Below are the density and lattice parameter a of 15 crystals of space group Pm-3n. None of these numbers are measured. They come from SevenNet-l3i5 calculations done in SevenNet.

\begin{tabular}{lrr}
\hline
crystal & density (g/cm³) & a (Å) \\
\hline
ReW3 & 19.0 & 5.0516 \\
W & 18.5 & 5.0879 \\
Nb3Os & 11.2 & 5.1791 \\
Nb3Pt & 11.1 & 5.2070 \\
Mo3Ge & 9.8 & 4.9684 \\
Ga3Au & 9.0 & 5.3043 \\
Nb3In & 8.6 & 5.3403 \\
Nb3Ga & 8.2 & 5.1984 \\
Nb3Al & 7.2 & 5.2123 \\
V3As & 7.1 & 4.7343 \\
VGe3 & 6.8 & 5.0918 \\
Ti3Sb & 6.2 & 5.2190 \\
V3Al & 5.4 & 4.8081 \\
VSi3 & 4.1 & 4.7925 \\
MgO & 2.2 & 5.6418 \\
\hline
\end{tabular}

Looking at the lattice parameter a, the range runs from 4.7343 Å for V3As up to 5.6418 Å for MgO. The lattice parameter a does not say much about the density here. The two do not follow any clear pattern.